## Table of elastic constant C12 and degree of spin polarisation near the Fermi level for crystals that contain iron

For 8 crystals that contain iron, we worked out the elastic constant C12 and degree of spin polarisation near the Fermi level. The method was PBEsol, and the program was VASP. The table shows the values.

```
crystal    structure  C12 (GPa)  degree of spin polarisation (%)
Fe4Co3Pt       Im-3m        214                             72.2
Fe2ReSi      Heusler        280                             65.2
Fe3Ge     Cu3Au type        187                             64.7
MgFeO2        P4/mmm        155                             59.0
MnFePdSi       F-43m        184                             58.0
Fe3Sn     Cu3Au type        148                             51.6
Fe3Si     Cu3Au type        192                             50.3
ZnFe3     Cu3Au type        132                              7.3
```

In the table, the elastic constant C12 ranges from 132 GPa for ZnFe3 to 280 GPa for Fe2ReSi. So Fe2ReSi has the highest elastic constant C12 and ZnFe3 the lowest elastic constant C12. There is a trend in the table. Crystals with a higher elastic constant C12 tend to have a higher degree of spin polarisation near the Fermi level. An exception is Fe3Si. Its elastic constant C12 is higher than that of MgFeO2, at 192 GPa against 155 GPa. Its degree of spin polarisation near the Fermi level is lower, though, at 50.3 % against 59.0 %.